Table of interlayer binding energy and band gap for sheets that contain tellurium

For 6 sheets that contain tellurium, the interlayer binding energy and band gap were computed with rVV10, using VASP. The results are given in the table.

| crystal | form | binding energy of the two layers (J/m²) | band gap (eV) |
|---|---|---|---|
| SnBiSbTe4 | parallel, Te over Bi | 0.373 | 0.510 |
| As2Te2S | parallel, Te over As | 0.405 | 0.696 |
| SnSb2Te4 | turned 180°, Te over a deeper Te | 0.414 | 0.391 |
| WTeSe | parallel, Se over a hollow | 0.436 | 0.679 |
| GaGeSbTe4 | turned 180°, Te over Ga | 0.443 | 0.000 |
| GePbTeSe2 | parallel, Se over Te | 0.580 | 0.000 |

The band gap and the interlayer binding energy tend to move in opposite directions here: a larger band gap usually comes with a lower interlayer binding energy. As2Te2S and SnBiSbTe4 go against this trend. As2Te2S has the larger band gap of the two (0.696 eV against 0.510 eV), yet its interlayer binding energy (0.405 J/m²) is higher than that of SnBiSbTe4 (0.373 J/m²).